### Band gaps for a set of crystals of space group Cm that contain oxygen

This table gives calculated values of the band gaps for 9 crystals of space group Cm that contain oxygen. The calculations used r2SCAN+rVV10 as implemented in VASP 6.6.1. Structural relaxation was done beforehand with PBEsol, a different method from that of the calculations themselves. The mean atomic mass follows from the formula alone and does not come from the calculations.

```
crystal    band gap (eV)  mean atomic mass (u)
Ga3InO6            2.225                 42.00
Ga2SiGeO7          3.763                 32.01
Hf2TiNbO8          0.000                 52.15
In2SiGeO7          3.123                 40.21
Al2SiGeO7          4.410                 24.24
HfIn2SiO7          3.321                 49.84
Zn2SnO3            1.562                 49.58
Ta3VO10            1.081                 53.84
PbH2O2             2.689                 48.24
```

As a rule, a higher mean atomic mass goes with a smaller band gap, though the pattern is not strict. HfIn2SiO7 and Ga3InO6 go against this tendency. The mean atomic mass of HfIn2SiO7 is higher (49.84 u against 42.00 u), while its band gap is larger: 3.321 eV against 2.225 eV. The series Al2SiGeO7 4.410 eV, Ga2SiGeO7 3.763 eV, In2SiGeO7 3.123 eV differs only in one element, taken from successive rows of the same group. The band gap falls with each step.